This table holds calculated volume per atom and density for 10 crystals of space group P4_12_12, obtained with PBE in VASP 6.6.1. The mean atomic mass was not a calculated result but followed from the formula.

| crystal | mean atomic mass (u) | volume per atom (Å³) | density (g/cm³) |
|---|---|---|---|
| TeO2 | 53 | 15.69 | 5.63 |
| LiCl | 21 | 20.50 | 1.72 |
| BAs | 43 | 14.03 | 5.07 |
| ZnS | 49 | 20.27 | 3.99 |
| MgS | 28 | 22.30 | 2.10 |
| GaN | 42 | 11.69 | 5.95 |
| GaSb | 96 | 29.52 | 5.39 |
| HO | 9 | 8.40 | 1.68 |
| BeTe | 68 | 22.78 | 4.98 |
| ZnSe | 72 | 23.34 | 5.13 |

At the top of the range in volume per atom stood GaSb with 29.52 Å³, and at the bottom HO with 8.40 Å³. Crystals with a higher mean atomic mass mostly had a larger volume per atom as well. This did not hold for TeO2 and MgS. TeO2 had a higher mean atomic mass (53 u, against 28 u for MgS), and yet its volume per atom was smaller: 15.69 Å³ against 22.30 Å³. Volumes from PBE are usually a little larger than measured ones, which makes the densities slightly too low.